**Refractive index, static permittivity, maximum zone-centre phonon frequency without LO shift and density across crystals that contain fluorine**

The table below lists the refractive index, static permittivity, maximum zone-centre phonon frequency without LO shift and density of 9 crystals that contain fluorine, calculated with LDA in VASP.

```
crystal      structure  long-wavelength refractive index  static relative permittivity  max. phonon at Γ, no LO shift (cm⁻¹)  density (g/cm³)
LiF           wurtzite                              1.39                          4.14                                 554.8            2.324
MgF2              Pa-3                              1.45                          9.46                                 483.2            3.601
LiF          rock salt                              1.46                          7.80                                 351.3            2.884
RbF          rock salt                              1.49                          6.06                                 173.9            4.245
Cs2NaYF6         Fm-3m                              1.56                          8.35                                 493.8            4.819
BaClF     half-Heusler                              1.67                         12.13                                 219.3            4.161
PbF2          fluorite                              1.86                         22.97                                 261.3            8.294
SnF2          fluorite                              1.98                        202.57                                 236.5            5.565
BaCuSF          P4/nmm                              2.42                         12.71                                 311.6            5.936
```

PbF2 has the highest density in the table, at 8.294 g/cm³, and LiF (wurtzite) the lowest, at 2.324 g/cm³. Crystals with a higher density mostly have a higher refractive index as well. MgF2 and LiF (rock salt) go against this: MgF2 has a density of 3.601 g/cm³ and LiF (rock salt) one of 2.884 g/cm³, but the refractive index is 1.45 for MgF2 and 1.46 for LiF (rock salt), so that of MgF2 is lower.